Calculations with PBEsol in VASP gave the minimum direct gap, density and formation energy shown here for 9 crystals of three elements.

```
crystal    structure  minimum direct gap (eV)  density (g/cm³)  formation energy (eV/atom)
TaNO          P2_1/c                      2.1           11.018                       −2.07
CdPbS2            Cm                      1.4            7.058                       −0.53
ZrZnN2          P3m1                      2.6            6.335                       −1.05
SnSiO4      P2_12_12                      2.5            5.989                       −2.14
Cd5Te3Se2      I-4m2                      0.4            5.768                       −0.44
Mg4Zn3O7         R3m                      2.3            5.053                       −2.21
InB3P4         I-42m                      0.5            3.933                       −0.09
NaSbS3           R3c                      0.4            3.555                       −0.31
LiAlO2          P3m1                      2.0            2.749                       −2.54
```

Across the table, the formation energy ranges from −2.54 eV/atom for LiAlO2 to −0.09 eV/atom for InB3P4. Where the formation energy is higher, the minimum direct gap is mostly smaller. The tendency does not hold in every case. Compare ZrZnN2 and LiAlO2: the former has the higher formation energy (−1.05 eV/atom against −2.54 eV/atom), but its minimum direct gap is larger (2.6 eV against 2.0 eV).